Crystals that contain phosphorus compared by density of states near the Fermi level, volume per atom and density

The table lists the density of states near the Fermi level, volume per atom and density of 16 crystals that contain phosphorus, calculated with PBE in Quantum ESPRESSO. Unlike the other columns, the mean atomic mass comes directly from the formula.

| crystal | DOS within 0.2 eV of the Fermi level (states/eV per atom) | volume per atom (Å³) | density (g/cm³) | mean atomic mass (u) |
|---|---|---|---|---|
| HfCo3P2 (P6/mmm) | 0.8 | 12.334 | 9.4 | 70 |
| HfP2 (P6/mmm) | 0.6 | 16.242 | 8.2 | 80 |
| GaMo4P2C (P-3m1) | 0.7 | 14.121 | 7.8 | 66 |
| MoP (NiAs type) | 0.4 | 14.525 | 7.3 | 63 |
| Sr3Hg3As2P (P-6) | 0.4 | 26.819 | 7.2 | 116 |
| YCoCuP2 (I-4m2) | 0.3 | 14.393 | 6.3 | 55 |
| SrPbP (P-6m2) | 0.3 | 29.906 | 6.0 | 109 |
| LiRuP (P-62m) | 0.3 | 12.769 | 6.0 | 46 |
| GaSb2As2P (I-4m2) | 0.3 | 28.476 | 4.8 | 82 |
| Ga3InSbP3 (Pmm2) | 0.0 | 24.217 | 4.6 | 67 |
| AlInSbP (P3m1) | 0.1 | 27.906 | 4.4 | 74 |
| Mg2SnPCl3 (P4/mmm) | 0.1 | 23.828 | 3.0 | 44 |
| AlB2P2N (P3m1) | 0.3 | 11.863 | 2.9 | 21 |
| AlP (WC type) | 0.3 | 16.847 | 2.9 | 29 |
| MgCuPCl (Pmm2) | 0.3 | 22.726 | 2.8 | 39 |
| AlP (P6_3/mmc) | 0.1 | 19.895 | 2.4 | 29 |

The density of states near the Fermi level and the density tend to rise together. Compare MgCuPCl with Ga3InSbP3: the density of states near the Fermi level is 0.3 states/eV per atom and 0.0 states/eV per atom respectively, so MgCuPCl has the higher density of states near the Fermi level, yet its density is lower (2.8 g/cm³ against 4.6 g/cm³). The highest density belongs to HfCo3P2 (9.4 g/cm³) and the lowest to AlP (P6_3/mmc) (2.4 g/cm³).